The table lists the mean nearest-neighbour distance and density of 13 crystals of space group C2/m, calculated with PET-MAD-S 1.6+D3(BJ) in UPET 0.3.1. The mean atomic mass follows from the formula of each crystal and therefore does not depend on the calculations.

<table>
<tr><th>crystal</th><th>mean atomic mass (u)</th><th>mean nearest-neighbour distance (Å)</th><th>density (g/cm³)</th></tr>
<tr><td>ZnCdCl4</td><td>53.27</td><td>2.4984</td><td>3.9</td></tr>
<tr><td>GaS</td><td>50.89</td><td>2.3314</td><td>3.9</td></tr>
<tr><td>Y2Si2O7</td><td>31.45</td><td>1.7376</td><td>4.0</td></tr>
<tr><td>Zr4HfSn3S16</td><td>58.85</td><td>2.5573</td><td>4.3</td></tr>
<tr><td>Sc2AlN3</td><td>26.49</td><td>2.1144</td><td>4.3</td></tr>
<tr><td>Li2LaBiS4</td><td>61.25</td><td>2.6831</td><td>4.7</td></tr>
<tr><td>ZrHfS4</td><td>66.33</td><td>2.5454</td><td>4.9</td></tr>
<tr><td>Sb4Se3S3</td><td>82.01</td><td>2.7340</td><td>5.3</td></tr>
<tr><td>ScGaN2</td><td>35.67</td><td>2.1283</td><td>5.7</td></tr>
<tr><td>Ba2LaNbO6</td><td>60.25</td><td>2.1741</td><td>6.2</td></tr>
<tr><td>Bi2Sb4Te7Se2</td><td>130.41</td><td>2.9924</td><td>6.7</td></tr>
<tr><td>Bi2Sb2Te5S</td><td>133.15</td><td>2.9963</td><td>6.8</td></tr>
<tr><td>HfPtSe4</td><td>114.91</td><td>2.5691</td><td>8.1</td></tr>
</table>

Crystals with a higher mean atomic mass tend to have a larger mean nearest-neighbour distance. Ba2LaNbO6 and ZnCdCl4 run against this tendency. Although the mean atomic mass of Ba2LaNbO6 is higher, 60.25 u as against 53.27 u, its mean nearest-neighbour distance (2.1741 Å) is smaller than that of ZnCdCl4 (2.4984 Å). The mean nearest-neighbour distance ranges from 1.7376 Å for Y2Si2O7 to 2.9963 Å for Bi2Sb2Te5S. Such calculations leave open whether all these crystals can be made. Several of them exist only on paper.